**Calculated density and mean nearest-neighbour distance of crystals that contain nitrogen**

Each of the 10 crystals that contain nitrogen in the table was calculated with rev-vdW-DF2 in VASP 6.6.1, and the rows give the resulting density and mean nearest-neighbour distance.

| crystal | density (g/cm³) | mean nearest-neighbour distance (Å) |
|---|---|---|
| B2SbN3 (P-3m1) | 4.189 | 1.724 |
| InBN2 (R32) | 4.958 | 1.629 |
| CaRuN2 (R3m) | 4.895 | 1.973 |
| Ga3B3Sb2N4 (P3m1) | 5.013 | 1.959 |
| Na2La2NCl5 (I4/mmm) | 3.118 | 2.745 |
| Nb3Mo3CN5 (P4mm) | 8.520 | 2.170 |
| ScBN2 (Aem2) | 3.594 | 1.608 |
| Ta3Nb3CN5 (P4mm) | 11.474 | 2.206 |
| W2NCl8 (P-1) | 4.136 | 2.191 |
| MgSnN2 (P3m1) | 4.982 | 2.058 |

The mean nearest-neighbour distance and the density show no clear relation in this table. The density spans from 3.118 g/cm³ for Na2La2NCl5 to 11.474 g/cm³ for Ta3Nb3CN5. Ta3Nb3CN5 and W2NCl8 have nearly the same mean nearest-neighbour distance, 2.206 Å and 2.191 Å, but clearly different density: 11.474 g/cm³ against 4.136 g/cm³.